# Outward shift of the neighbours, defect formation energy and gap between filled and empty levels for point defects in crystals that contain oxygen

For 6 point defects in crystals that contain oxygen I ran optB88-vdW calculations in SIESTA 5.4.2. The table gives the resulting outward shift of the neighbours, defect formation energy and gap between filled and empty levels.

| crystal | crystal structure | defect | mean outward shift of neighbours (Å) | defect formation energy (eV) | gap between filled and empty levels (eV) |
|---|---|---|---|---|---|
| SiPb6O8 | P6_3mc | Si-on-Pb antisite (site 1 of 2), cell of 30 atoms | −0.23 | −0.9 | 1.34 |
| Au2O | Pn-3m | Au vacancy, cell of 23 atoms | −0.34 | 0.0 | 0.00 |
| CaCl2O4 | – | O vacancy, sheet, cell of 27 atoms | −0.60 | 0.3 | 2.31 |
| Na2CaOF2 | P4/mmm | Na vacancy, cell of 23 atoms | 0.11 | 3.4 | 0.00 |
| NbAlO4 | P2_12_12 | O vacancy (next to 1 Al and 2 Nb), cell of 23 atoms | 0.06 | 6.7 | 0.18 |
| Si3SnO8 | Cmmm | Si vacancy (site 1 of 2), cell of 23 atoms | 0.14 | 12.4 | 0.00 |

A larger outward shift of the neighbours tends to go with a higher defect formation energy, though not in every case. Compare the Si-on-Pb antisite in SiPb6O8 and the O vacancy in CaCl2O4. The outward shift of the neighbours of the Si-on-Pb antisite in SiPb6O8 is larger (−0.23 Å against −0.60 Å), but its defect formation energy, −0.9 eV, is lower than that of the O vacancy in CaCl2O4, 0.3 eV. The energies assume neutral defects. Atoms added or removed come from or go to the pure elements.